## Crystals that contain yttrium: density and net spin moment per atom

This memo covers 10 crystals that contain yttrium. For each, density and net spin moment per atom were calculated with PBEsol, using VASP.

| crystal | density (g/cm³) | net moment per atom (μB) |
|---|---|---|
| GdYPt2Sb2 (R3m) | 10.403 | 1.17 |
| LuYFe4 (F-43m) | 9.170 | 0.95 |
| YCo3 (R-3m) | 8.006 | 0.82 |
| La3YFe4O12 (Im-3m) | 7.028 | 0.55 |
| YInCo2 (Pmma) | 7.775 | 0.53 |
| Ba2YRuO6 (Fm-3m) | 6.480 | 0.29 |
| YScTi2O6 (P2_1/c) | 4.698 | 0.20 |
| YNi3Rh2 (P6/mmm) | 9.049 | 0.13 |
| YTiAl2O6 (R3) | 4.662 | 0.10 |
| YInNi2O6 (R3) | 6.696 | 0.09 |

The density ranges from 4.662 g/cm³ for YTiAl2O6 to 10.403 g/cm³ for GdYPt2Sb2. Sorting by net spin moment per atom roughly sorts by density too. A larger net spin moment per atom mostly means a higher density. An exception: La3YFe4O12 has a larger net spin moment per atom than YNi3Rh2 (0.55 μB, 0.13 μB), but a lower density (7.028 g/cm³, 9.049 g/cm³).